# Crystals that contain strontium: maximum atomic spin moments

We calculated the maximum atomic spin moments of 11 crystals that contain strontium. The method was WC, and the program was GPAW 26.7.0. The crystal structures were relaxed beforehand with PBEsol. Unlike the other columns, the mean atomic mass is not computed. It is fixed by the composition.

| crystal | structure | max. spin moment of an atom (μB) | mean atomic mass (u) |
|---|---|---|---|
| Sr2RuSnO6 | C2/m | 1.37 | 49.10 |
| SrCrO3 | cubic perovskite | 1.53 | 37.52 |
| Sr2CuTeO6 | Fm-3m | 0.00 | 46.24 |
| Sr2CuWO6 | Fm-3m | 0.64 | 51.86 |
| Sr2TiMnO6 | P4/mmm | 2.54 | 37.40 |
| Sr2TiReO6 | Fm-3m | 0.00 | 50.53 |
| BaSrFeBiO6 | F-43m | 2.48 | 58.58 |
| SrFePbBiO6 | F-43m | 2.41 | 65.56 |
| Sr2CoWO6 | Fm-3m | 2.56 | 51.40 |
| SrCaTiMnO6 | Pmmm | 2.54 | 32.65 |
| SrMnO3 | cubic perovskite | 2.43 | 38.11 |

The mean atomic mass of Sr2TiReO6 (50.53 u) is close to that of Sr2CoWO6 (51.40 u). The maximum atomic spin moment, however, is 0.00 μB for Sr2TiReO6 and 2.56 μB for Sr2CoWO6. No clear trend links the mean atomic mass to the maximum atomic spin moment here. Of the crystals listed, 3 contain manganese. These have a mean maximum atomic spin moment of 2.50 μB, compared with 1.37 μB for the remainder.